This entry gives band gaps for 6 crystals that contain titanium. The values come from PBE+SOC calculations in SIESTA. The calculations use structures relaxed beforehand with LDA. The mean atomic mass is given for reference. It follows directly from the formula.

```
crystal,structure,band gap (eV),mean atomic mass (u)
CaTiO3,P4mm,2.200,27
SrTiO3,P4mm,1.879,37
BaTiO3,P4mm,1.854,47
TiSnO4,Cmmm,1.732,38
PbTiO3,P4mm,1.575,61
Ti3Hg,Cu3Au type,0.000,86
```

- CaTiO3 has the largest band gap in the table, 2.200 eV. Ti3Hg has the smallest band gap, 0.000 eV.
- A larger band gap mostly goes with a lower mean atomic mass in this table.
- BaTiO3 goes against this: its band gap is larger than that of TiSnO4 (1.854 eV against 1.732 eV), yet its mean atomic mass is higher (47 u against 38 u).